Minimum direct gaps across crystals that contain lithium

The table below covers 6 crystals that contain lithium. The minimum direct gaps in it were calculated with TASK, using VASP. We took the structures as relaxed with HSE06 and then ran the calculations on them. You get the mean atomic mass straight from the formula, so it isn't a calculated result.

\begin{tabular}{lrrr}
\hline
crystal & structure & mean atomic mass (u) & minimum direct gap (eV) \\
\hline
Li2CO3 & P6\_3/mcm & 12.3 & 5.7 \\
LiScO2 & R-3m & 21.0 & 6.2 \\
LiGaO2 & R-3m & 27.2 & 5.2 \\
Li9BiSb2 & Immm & 42.9 & 2.0 \\
LiTaO3 & R3c & 47.2 & 4.9 \\
Li3VTe4 & P-43m & 72.8 & 1.6 \\
\hline
\end{tabular}

There's a tendency here in the other direction. Where the minimum direct gap is larger, the mean atomic mass is usually lower. Not every crystal fits, though. LiScO2 has a minimum direct gap of 6.2 eV against 5.7 eV for Li2CO3, but its mean atomic mass, at 21.0 u, is higher than the 12.3 u of Li2CO3. Among these crystals, LiScO2 has the largest minimum direct gap, 6.2 eV, while Li3VTe4 has the smallest, 1.6 eV.